# Volume per atom and shear modulus, crystals that contain cadmium

Volume per atom and shear modulus were calculated for 11 crystals that contain cadmium with PBEsol in VASP and are collected below.

| crystal | structure | volume per atom (Å³) | shear modulus (GPa) |
|---|---|---|---|
| CdHg2Te2S | P3m1 | 31.3 | 13.68 |
| CdPb3Te4 | Pm-3m | 31.9 | 24.00 |
| CdTe | wurtzite | 34.2 | 13.81 |
| Cd3BN3 | P4/mmm | 13.3 | 31.25 |
| CdTe2 | Pa-3 | 30.1 | 15.04 |
| ZnCdF4 | Cmmm | 13.5 | 26.63 |
| Cs2CdPbF6 | Fm-3m | 19.9 | 20.48 |
| ZnCd2Hg2S5 | Imm2 | 23.9 | 18.90 |
| CdCuO2 | P-4m2 | 11.7 | 30.91 |
| MgCdTeSe | P3m1 | 30.5 | 12.86 |
| Zn2CdTe2Se | P3m1 | 28.0 | 19.74 |

Range of shear modulus: from 12.86 GPa for MgCdTeSe to 31.25 GPa for Cd3BN3. Crystals with a higher shear modulus mostly have a smaller volume per atom. CdPb3Te4 and CdTe2 go against the trend. Shear modulus: 24.00 GPa and 15.04 GPa. Volume per atom: 31.9 Å³ and 30.1 Å³, so the volume per atom of CdPb3Te4 is larger.